# Crystals that contain calcium: density and mean nearest-neighbour distance

For 8 crystals that contain calcium, the density and mean nearest-neighbour distance were calculated with SevenNet-l3i5. The calculations were done in SevenNet 0.13.0. The table shows the results. The mean atomic mass depends only on the chemical formula. It is therefore not a calculated property.

| crystal | density (g/cm³) | mean nearest-neighbour distance (Å) | mean atomic mass (u) |
|---|---|---|---|
| CaLiAlF6 (P-31c) | 2.86 | 1.908 | 20.89 |
| CaSc2TiO6 (R3) | 3.74 | 2.033 | 27.39 |
| Ca2VO4 (I4/mmm) | 3.70 | 2.029 | 27.87 |
| Ca2TeSeO6 (Pm) | 4.23 | 1.949 | 38.27 |
| Ca3WO6 (R-3) | 4.61 | 2.067 | 40.01 |
| CaNi2Si (P6_3/mmc) | 4.58 | 2.469 | 46.39 |
| CaRuSeO2 (P4/mmm) | 5.14 | 2.256 | 50.42 |
| CaMn2Sb2 (P-3m1) | 5.00 | 2.837 | 78.69 |

The highest density in the table belongs to CaRuSeO2 (5.14 g/cm³). The lowest density belongs to CaLiAlF6 (2.86 g/cm³). Most crystals with a higher density also show a higher mean atomic mass. This does not have to hold for every pair. One exception can be seen when CaSc2TiO6 is compared with Ca2VO4. CaSc2TiO6 has the higher density, 3.74 g/cm³ against 3.70 g/cm³. But its mean atomic mass is lower, 27.39 u against 27.87 u.